### Calculated maximum gap near the Fermi level and change in volume per atom for point defects in crystals that contain nitrogen

Here we look at 14 point defects in crystals that contain nitrogen. Their maximum gap near the Fermi level and change in volume per atom were calculated with PBE+D3(BJ) in VASP and are given in the table.

```
crystal    crystal structure                                                                defect  max. gap near the Fermi level (eV)  change in volume (%)
BN                     I-4m2                         25% Si, −2% biaxial strain in the (001) plane                               3.097                 7.652
Ge3N4                 P6_3/m                                             S-doped, cell of 28 atoms                               1.105                 5.378
Ge5SnN8                 R-3m                                             S-doped, cell of 28 atoms                               0.793                 5.062
Si3N4                 P6_3/m                                                               12.5% C                               2.526                 2.580
AsPN2F4                   Cm                                             O-doped, cell of 24 atoms                               2.551                 2.373
HfIN                    R-3m                                             Y-doped, cell of 24 atoms                               1.111                 2.160
ZrNCl                   R-3m                                            Br-doped, cell of 24 atoms                               1.718                 1.317
AlN                rock salt                                             C-doped, cell of 32 atoms                               4.218                 1.082
InAlN2                  P3m1                                             O-doped, cell of 48 atoms                               0.573                 0.643
Ti2BrN2Cl                R3m                                            Se-doped, cell of 24 atoms                               0.536                −0.031
ZnSiN2                   R3m  Li-doped, +0.8% biaxial strain in the (0001) plane, cell of 28 atoms                               0.877                −0.131
ScB3N4                  Imm2                                                              8.33% Si                               0.347                −0.906
ZrTiI2N2                Pmm2                                            Se-doped, cell of 24 atoms                               0.460                −1.294
SrSnNCl                  R3m                                                                25% Tl                               0.255                −1.768
```

The largest change in volume per atom belongs to BN with 25% Si (7.652 %). The smallest change in volume per atom belongs to SrSnNCl with 25% Tl (−1.768 %). On the whole, the maximum gap near the Fermi level goes up with the change in volume per atom: where the change in volume per atom is larger, the maximum gap near the Fermi level tends to be larger too. Not every pair fits. S-doped Ge3N4 has a change in volume per atom of 5.378 % and C-doped AlN one of 1.082 %, so the change in volume per atom of S-doped Ge3N4 is larger, but the maximum gap near the Fermi level of S-doped Ge3N4 is smaller: 1.105 eV, compared with 4.218 eV for C-doped AlN. If we split the table, the 3 crystals that contain chlorine come to a mean change in volume per atom of −0.161 %, compared with 2.236 % for the others.